Calculations with PBEsol in GPAW 26.7.0 give the reflectance at 589 nm and extinction coefficient at 193 nm of the 6 crystals that contain nitrogen listed in the table below. One column stands apart: the mean atomic mass is fixed by the formula and is not a result of the calculations.

| crystal | reflectance at 589 nm (%) | mean atomic mass (u) | extinction coefficient at 193 nm |
|---|---|---|---|
| Al3B3SbP2N3 (P31m) | 30 | 28.26 | 1.961 |
| CuAsN2 (P1) | 24 | 41.62 | 1.468 |
| CuAsN2 (I-42d) | 33 | 41.62 | 1.313 |
| Sn2PN3 (P2_1) | 38 | 51.74 | 2.087 |
| Zr2HfTiN2 (Amm2) | 46 | 72.80 | 1.908 |
| Lu3AlN (Pm-3m) | 58 | 113.18 | 1.657 |

The extinction coefficient at 193 nm spans a range from 1.313 for CuAsN2 (I-42d) up to 2.087 for Sn2PN3. In this set of crystals, knowing the reflectance at 589 nm tells us little about the extinction coefficient at 193 nm. The two show no clear connection.